# Table of work function and density of states near the Fermi level for films that contain palladium

This table contains calculated values of the work function and density of states near the Fermi level for 7 films that contain palladium. The calculations were made with r2SCAN+D3(BJ)-ATM in the unnamed plane-wave code.

| crystal | crystal structure | film | work function (eV) | DOS within 0.2 eV of the Fermi level (states/eV per atom) |
|---|---|---|---|---|
| CuPd3Sn4(10-10) | P-3m1 | 10.7 Å | 4.359 | 0.36 |
| PdGe(001) | Pnma | 6.2 Å | 4.437 | 0.49 |
| ZrPd7As2(100) | I4/mmm | 6.1 Å | 4.469 | 0.58 |
| Pd3PtTe4(10-10) | – | 7 Å, Te at the surface | 4.803 | 0.46 |
| Pd3PtTe2Se2(10-10) | – | 7 Å, Se at the surface | 5.345 | 0.63 |
| PdPt2(110) | I4/mmm | 9.8 Å | 5.469 | 1.64 |
| PdPt(101) | P4/mmm | 6.7 Å | 5.494 | 1.90 |

Among the crystals listed, the density of states near the Fermi level is highest for PdPt(101) at 1.90 states/eV per atom and lowest for CuPd3Sn4(10-10) at 0.36 states/eV per atom. The work function mostly increases along with the density of states near the Fermi level. PdGe(001) does not follow this tendency. Compared with Pd3PtTe4(10-10), it has the higher density of states near the Fermi level (0.49 states/eV per atom against 0.46 states/eV per atom), but the smaller work function (4.437 eV against 4.803 eV).